**Crystals that contain bismuth: band gaps**

Table entries give the band gaps for 15 crystals that contain bismuth. These values come from mBJ calculations carried out in VASP. The structures were not relaxed at the level used here. They were relaxed beforehand with r2SCAN. The mean atomic mass is determined by the formula and does not depend on the calculations.

```
crystal             band gap (eV)  mean atomic mass (u)
AlBiO3 (R3m)                3.913                 56.79
AlBiO3 (R3c)                3.859                 56.79
La2AlBiO6 (P-6m2)           3.045                 60.98
NaBiO3 (R-3)                2.580                 55.99
Sc2AlBiO6 (P-6m2)           2.557                 42.19
BaNaZrBiO6 (F-43m)          2.413                 55.65
TaPb2BiO6 (Pmm2)            2.385                 90.03
LaSn2BiO6 (R-3)             1.732                 68.13
GaAg2BiO4 (P-3m1)           1.633                 69.80
GaBiTeS2 (Imm2)             1.548                 94.08
NaBiS2 (I4_1/amd)           1.309                 74.02
NaBiSO (I4_1md)             1.085                 70.01
CaBi2O6 (Pmn2_1)            1.012                 61.56
Sr6BiSbN2 (Fm-3m)           0.849                 88.45
BiSbSeO2 (Cmmm)             0.417                 88.34
```

In general, the band gap falls as the mean atomic mass rises, though not in every case. The tendency does not hold for TaPb2BiO6 and CaBi2O6. Of the two, TaPb2BiO6 has the higher mean atomic mass, at 90.03 u compared with 61.56 u. Its band gap, however, is larger: 2.385 eV compared with 1.012 eV. La2AlBiO6 and CaBi2O6 have nearly the same mean atomic mass, at 60.98 u and 61.56 u. Their band gaps, however, differ clearly: 3.045 eV and 1.012 eV. Among the 4 entries that contain aluminium, the mean band gap is 3.343 eV. Among the other entries, it is 1.542 eV. The band gap ranges from 0.417 eV for BiSbSeO2 to 3.913 eV for AlBiO3 (R3m).

The calculations leave open whether all of these crystals can be made. Some exist only on paper.